**Table of ionisation energy, band gap and electron affinity for sheets that contain selenium**

The table below lists the ionisation energy, band gap and electron affinity of 10 sheets that contain selenium, calculated with PBE0@PBE in GPAW. All structures had been relaxed with PBE+D3(BJ) before these calculations were made.

```
crystal                            form  ionisation energy (eV)  band gap (eV)  electron affinity (eV)
MoSe2                          2 layers                     5.6          2.266                     3.3
Bi2TeSe2        turned 180°, Se over Bi                     6.1          1.770                     4.3
HfSe2     parallel, Se over a deeper Se                     6.3          1.861                     4.4
Zr2Se3S                    single layer                     6.5          1.956                     4.5
ZrHfSeS3                   single layer                     6.8          2.394                     4.5
Sb2Se3          turned 180°, Se over Se                     5.6          1.192                     4.4
InSe                           4 layers                     6.1          2.459                     3.7
WMoSe4                         3 layers                     5.5          2.139                     3.3
ZrHfSe4                    single layer                     6.3          1.832                     4.4
SnSe2                          2 layers                     6.8          1.932                     4.8
```

- Of the crystals in the table, 3 contain zirconium. Their mean ionisation energy is 6.5 eV, against 6.0 eV for the others.
- In general, the larger the electron affinity, the higher the ionisation energy, although the trend is not strict.
- Compare Sb2Se3 and Bi2TeSe2: the electron affinity is 4.4 eV for Sb2Se3 and 4.3 eV for Bi2TeSe2, so Sb2Se3 has the larger electron affinity. Its ionisation energy, however, is lower: 5.6 eV against 6.1 eV.